GPAW 26.7.0 was used to calculate the distance to the site's neighbours and density of states near the Fermi level of 14 point defects in crystals that contain niobium with LDA, and the results were entered in the table.

| crystal | crystal structure | defect | mean distance to neighbours (Å) | DOS within 0.4 eV of the Fermi level (states/eV per atom) |
|---|---|---|---|---|
| TaNbN2 | Pmm2 | P-doped, cell of 32 atoms | 2.3258 | 0.111 |
| Nb2CO | P-62m | 16.7% Hf | 2.1985 | 0.133 |
| NbVN2 | P-6m2 | 25% Ta | 2.1670 | 0.208 |
| Ti3Nb3Al2C4 | P3m1 | 25% Hg | 3.0371 | 0.361 |
| NbSnS4 | P-3m1 | 25% Sb | 2.8929 | 0.364 |
| NbSiC2 | P6_3mc | Ta-doped, cell of 32 atoms | 2.0499 | 0.381 |
| NbAl10Mo | R-3 | 10% Zn | 2.7772 | 0.398 |
| NbC | rock salt | 25% Sn | 2.2440 | 0.413 |
| Nb5MoN6 | P-6m2 | 20% Bi | 2.7706 | 0.423 |
| NbO | Pm-3m | 16.7% W | 2.0392 | 0.466 |
| NbSe2 | – | 12.5% P, sheet | 2.4056 | 0.482 |
| NbSeS | R3m | 25% P | 2.4173 | 0.571 |
| NbWSe4 | P-6m2 | 25% Cl | 2.5297 | 0.679 |
| TaNb3Co8 | P-4m2 | Hf-doped, cell of 24 atoms | 2.7942 | 1.396 |

The distance to the site's neighbours ranged from 2.0392 Å for NbO with 16.7% W to 3.0371 Å for Ti3Nb3Al2C4 with 25% Hg. The density of states near the Fermi level of a crystal here gave no useful indication of its distance to the site's neighbours.